For this report, 7 crystals that contain platinum were studied. Their formation energy and density, as calculated with PBE in CP2K, are shown in the table.

\begin{tabular}{lrrr}
\hline
crystal & structure & formation energy (eV/atom) & density (g/cm³) \\
\hline
CuPt & R-3m & -0.1539 & 15.239 \\
SrCuPt & Imma & -0.4865 & 9.722 \\
Ti3CoPt2Si2Ge & Amm2 & -0.8138 & 9.049 \\
Ga4Pt & I4/mmm & -0.3052 & 8.106 \\
CoPt3Si8 & R-3m & -0.4035 & 7.793 \\
Li3Pt & Fm-3m & -0.4158 & 6.402 \\
Al5CoPt & Cm & -0.3600 & 6.358 \\
\hline
\end{tabular}

The highest formation energy is found for CuPt and the lowest for Ti3CoPt2Si2Ge, with values of -0.1539 eV/atom and -0.8138 eV/atom. No clear tendency links the formation energy to the density in these results. If the table is split, the 3 crystals that contain cobalt give a mean formation energy of -0.5258 eV/atom, and the remaining crystals give -0.3403 eV/atom.